Below, the table shows the volume per atom and density of 9 crystals of the NiAs type, as we calculate them with HSEsol in the unnamed code. The formula of each crystal fixes its mean atomic mass, so this column is not a result of the calculations.

\begin{tabular}{lrrr}
\hline
crystal & volume per atom (Å³) & density (g/cm³) & mean atomic mass (u) \\
\hline
CrP & 11.51 & 5.99 & 41.5 \\
NiS & 12.59 & 5.98 & 45.4 \\
MoP & 13.88 & 7.59 & 63.5 \\
TaS & 14.81 & 11.94 & 106.5 \\
NbS & 14.95 & 6.94 & 62.5 \\
CuSn & 18.18 & 8.32 & 91.1 \\
InAu & 21.67 & 11.94 & 155.9 \\
AgSn & 22.39 & 8.40 & 113.3 \\
AuBi & 24.72 & 13.64 & 203.0 \\
\hline
\end{tabular}

Crystals with a larger volume per atom tend to have a higher mean atomic mass as well. Compared with MoP, NbS goes against the trend. It has a larger volume per atom, 14.95 Å³ instead of 13.88 Å³, and still its mean atomic mass of 62.5 u is lower than the 63.5 u of MoP. AuBi has the largest volume per atom in the table (24.72 Å³), and CrP has the smallest volume per atom (11.51 Å³).